**Films with (11-20) faces with their computed surface energy, mean nearest-neighbour distance and band gap**

Listed are 8 films with (11-20) faces together with their surface energy, mean nearest-neighbour distance and band gap. The numbers come from calculations with PBEsol, run in Quantum ESPRESSO 7.5.

| crystal | crystal structure | film | surface energy (J/m²) | mean nearest-neighbour distance (Å) | band gap (eV) |
|---|---|---|---|---|---|
| BaPt(11-20) | NiAs type | 5.0 Å | 0.566 | 2.8678 | 0.00 |
| CdTe(11-20) | wurtzite | 13.8 Å | 0.237 | 2.7798 | 1.35 |
| CdPb3S4(11-20) | R-3m | 4.1 Å | 0.242 | 2.6259 | 1.97 |
| TaInS2(11-20) | P-6m2 | 6.6 Å | 1.222 | 2.4983 | 0.00 |
| HfMoCN(11-20) | P3m1 | 8.9 Å | 2.928 | 2.1031 | 0.00 |
| TaMoCN(11-20) | P3m1 | 7.3 Å | 3.012 | 2.0817 | 0.00 |
| MgSnO3(11-20) | R-3 | 5.3 Å | 1.402 | 2.0018 | 2.08 |
| NbVN2(11-20) | P3m1 | 4.6 Å | 1.553 | 1.8812 | 0.00 |

There is a general tendency for a higher surface energy to go with a smaller mean nearest-neighbour distance. Do not expect it to hold for every pair. There are exceptions, HfMoCN(11-20) among them. Its surface energy (2.928 J/m²) is higher than that of MgSnO3(11-20) (1.402 J/m²), while its mean nearest-neighbour distance (2.1031 Å) is larger than that of MgSnO3(11-20) (2.0018 Å).

The surface energy spans a range from 0.237 J/m² for CdTe(11-20) up to 3.012 J/m² for TaMoCN(11-20), which mark the lowest and highest values in the set. For the 3 entries that contain nitrogen, the surface energy averages 2.498 J/m². For all other entries the average is 0.734 J/m².